**Crystals of space group R3 that contain sulfur: band gap and volume per atom**

For 10 crystals of space group R3 that contain sulfur, the band gap and volume per atom given here were computed with PBE+D3(BJ), using GPAW 26.7.0. The mean atomic mass in the table is not a calculated result but follows directly from the chemical formula.

```
crystal   band gap (eV)  mean atomic mass (u)  volume per atom (Å³)
Li2NbPS6          0.687                    33                  19.5
Li3SI             3.501                    36                  20.1
TaVH2S6           0.000                    43                  15.1
TaNbH2S6          0.000                    47                  16.1
TaBiH2S6          0.000                    58                  17.3
Sn3Se4S2          0.611                    82                  24.5
Sn3Se5S           0.479                    87                  25.0
Hf3TeS5           0.591                    91                  23.3
Pt3SeS5           0.000                    92                  17.7
Pt3Se4S2          0.000                   107                  18.9
```

The largest volume per atom in the set belongs to Sn3Se5S (25.0 Å³), and the smallest belongs to TaVH2S6 (15.1 Å³). There is a broad tendency for the volume per atom to follow the band gap, so that a larger band gap mostly comes with a larger volume per atom. Compare Li2NbPS6 with Sn3Se5S. The former has the larger band gap, 0.687 eV against 0.479 eV, but its volume per atom is smaller, 19.5 Å³ against 25.0 Å³. The same pattern is broken again by Li3SI and Sn3Se4S2. Here Li3SI shows the larger band gap (3.501 eV, while Sn3Se4S2 has 0.611 eV), and still the volume per atom of Li3SI, 20.1 Å³, is smaller than the 24.5 Å³ of Sn3Se4S2. Separating out the 3 crystals that contain tantalum gives a mean volume per atom of 16.2 Å³ for that group and 21.3 Å³ for the remainder.

The band gaps obtained with PBE+D3(BJ) are generally lower than those found by measurement.